Calculations with PBE+D3(BJ) in VASP 6.6.1 give the elastic constant C12 and longitudinal speed of sound of the 7 crystals of two elements shown in the table.

```
crystal    structure  C12 (GPa)  longitudinal speed of sound (km/s)
CsI        CsCl type          6                                2.21
CsBr       CsCl type          7                                2.44
SrH2        fluorite         20                                4.85
HgSe     zinc blende         44                                2.88
InN         wurtzite        100                                5.39
GaN         wurtzite        120                                7.28
GeO2        P4_2/mnm        164                                7.97
```

The elastic constant C12 and the longitudinal speed of sound tend to rise together: where the elastic constant C12 is higher, the longitudinal speed of sound is usually higher too. An exception: HgSe has a higher elastic constant C12 than SrH2 (44 GPa and 20 GPa), but the longitudinal speed of sound of HgSe, 2.88 km/s, is lower than that of SrH2, 4.85 km/s. At one end of the elastic constant C12 range stands GeO2 with 164 GPa. At the other end stands CsI with 6 GPa.